The volume per atom and density in this table rest on calculations with PET-MAD-S 1.6+D3(BJ) in UPET 0.3.1 and cover 13 crystals of space group I4_1md.

```
crystal  volume per atom (Å³)  density (g/cm³)
TaAs                   17.025            12.48
TaP                    15.409            11.42
CaMgF4                 13.108             2.96
TaN                    10.623            15.24
Ba2S3                  28.681             4.29
NbP                    15.695             6.55
MgZnF4                 11.078             4.14
SiGeO4                  8.488             5.37
SnSiO4                  9.883             5.90
NbN                    10.793             8.22
NbAs                   17.253             8.08
HfSiO4                 10.083             7.43
NbNO                   12.946             5.26
```

- No clear pattern connects the densities in this table with the volumes per atom.
- To obtain the density in g/cm³, one divides the mean atomic mass in u by the volume per atom in Å³ and multiplies the result by 1.6605.
- Among the crystals that contain silicon, 3 in number, the volume per atom averages 9.485 Å³. Among the rest it averages 15.261 Å³.
- Of all entries, Ba2S3 has the largest volume per atom (28.681 Å³) and SiGeO4 the smallest volume per atom (8.488 Å³).